# Mean nearest-neighbour distance and surface energy across films with (110) faces

Each of the 9 films with (110) faces below appears with its mean nearest-neighbour distance and surface energy. The values come from calculations with MACE-MPA-0 in MACE 0.3.16.

```json
[
  {"crystal": "HfN(110)", "crystal structure": "rock salt", "film": "6.4 Å", "mean nearest-neighbour distance (Å)": 2.16, "surface energy (J/m²)": 2.41},
  {"crystal": "FeCo2Si(110)", "crystal structure": "Heusler", "film": "7.9 Å", "mean nearest-neighbour distance (Å)": 2.39, "surface energy (J/m²)": 2.06},
  {"crystal": "Cr3Si(110)", "crystal structure": "Fm-3m", "film": "6.0 Å", "mean nearest-neighbour distance (Å)": 2.45, "surface energy (J/m²)": 2.54},
  {"crystal": "ScAg(110)", "crystal structure": "CsCl type", "film": "12.0 Å", "mean nearest-neighbour distance (Å)": 2.92, "surface energy (J/m²)": 1.06},
  {"crystal": "Cr3Te(110)", "crystal structure": "Fm-3m", "film": "4.2 Å", "mean nearest-neighbour distance (Å)": 2.64, "surface energy (J/m²)": 0.58},
  {"crystal": "Mg2ZnPd(110)", "crystal structure": "Heusler", "film": "4.6 Å", "mean nearest-neighbour distance (Å)": 2.74, "surface energy (J/m²)": 0.80},
  {"crystal": "TiFe(110)", "crystal structure": "CsCl type", "film": "8.2 Å", "mean nearest-neighbour distance (Å)": 2.50, "surface energy (J/m²)": 2.42},
  {"crystal": "AlNi(110)", "crystal structure": "CsCl type", "film": "12.3 Å", "mean nearest-neighbour distance (Å)": 2.47, "surface energy (J/m²)": 1.57},
  {"crystal": "Sn(110)", "crystal structure": "I4_1/amd", "film": "4.1 Å", "mean nearest-neighbour distance (Å)": 2.98, "surface energy (J/m²)": 0.42}
]
```

A higher surface energy usually goes with a smaller mean nearest-neighbour distance, although the trend is not strict. Compare Cr3Si(110) with HfN(110): the surface energy of Cr3Si(110), 2.54 J/m², exceeds that of HfN(110), 2.41 J/m², yet the mean nearest-neighbour distance of Cr3Si(110), 2.45 Å, is larger than the 2.16 Å of HfN(110). At the top of the range in surface energy stands Cr3Si(110) with 2.54 J/m². At the bottom stands Sn(110) with 0.42 J/m².